**The shear modulus and density of crystals that contain gold**

For this report, the shear modulus and density of 12 crystals that contain gold were calculated with LDA using SIESTA, and the results are collected in the following table.

| crystal | structure | shear modulus (GPa) | density (g/cm³) |
|---|---|---|---|
| Al2Au | antifluorite | 45 | 7.84 |
| MgAu | CsCl type | 42 | 10.88 |
| Au3Pd | P-6m2 | 37 | 18.02 |
| Ag3Au2 | R-3m | 34 | 14.53 |
| MgAu3 | Cu3Au type | 33 | 15.35 |
| BeAu | R-3m | 31 | 13.35 |
| ZnAu3 | Cu3Au type | 28 | 17.06 |
| LiAu | CsCl type | 23 | 12.25 |
| GaAu3 | Cu3Au type | 17 | 16.61 |
| LiAuS2 | Pnnm | 15 | 6.18 |
| AuSn | CsCl type | 13 | 12.72 |
| ZnGaAu | half-Heusler | 11 | 10.31 |

The shear modulus does not follow the density in any obvious pattern across this set of crystals. The density ranges from 6.18 g/cm³ for LiAuS2, which has the lowest density, up to 18.02 g/cm³ for Au3Pd, which has the highest density.